### Band gaps of crystals that contain fluorine

This table covers 14 crystals that contain fluorine. Its columns give the band gaps, computed with PBE0 using VASP. All structures had already been relaxed with PBE. The values here were calculated on those structures. The mean atomic mass is given by the composition. The calculations do not produce it.

| crystal | structure | mean atomic mass (u) | band gap (eV) |
|---|---|---|---|
| PbIF | P4/nmm | 117.70 | 3.8 |
| CsBiF6 | R-3 | 56.98 | 5.7 |
| La4Sb2BrClF4 | Pmm2 | 82.54 | 1.3 |
| La2SbClF2 | P4mm | 78.84 | 1.4 |
| InHF2 | P4/mmm | 38.46 | 3.1 |
| InF3 | R-3c | 42.95 | 6.9 |
| CsAgF2 | R-3m | 69.69 | 4.6 |
| ScHF2 | P4/mmm | 20.99 | 5.5 |
| CoNiF4 | Cmmm | 32.27 | 5.5 |
| CsHgF3 | cubic perovskite | 78.10 | 3.1 |
| AlF3 | R-3c | 20.99 | 10.7 |
| CsNbF6 | R-3 | 42.48 | 8.2 |
| MgF2 | rutile | 20.77 | 9.9 |
| YF3 | ReO3 type | 36.48 | 10.0 |

Now compare the mean atomic mass with the band gap. Crystals whose mean atomic mass is higher mostly have a smaller band gap. This is a tendency, not a strict rule. Compare CsNbF6 with ScHF2. The mean atomic mass is 42.48 u for CsNbF6 and 20.99 u for ScHF2. The band gap is 8.2 eV for CsNbF6 and 5.5 eV for ScHF2. So here the trend breaks, since the band gap of CsNbF6 is larger.

AlF3 has the largest band gap here, 10.7 eV. La4Sb2BrClF4 has the smallest, 1.3 eV. Compare ScHF2 and MgF2. Their mean atomic mass is nearly the same, 20.99 u and 20.77 u. Their band gap is clearly different, 5.5 eV and 9.9 eV.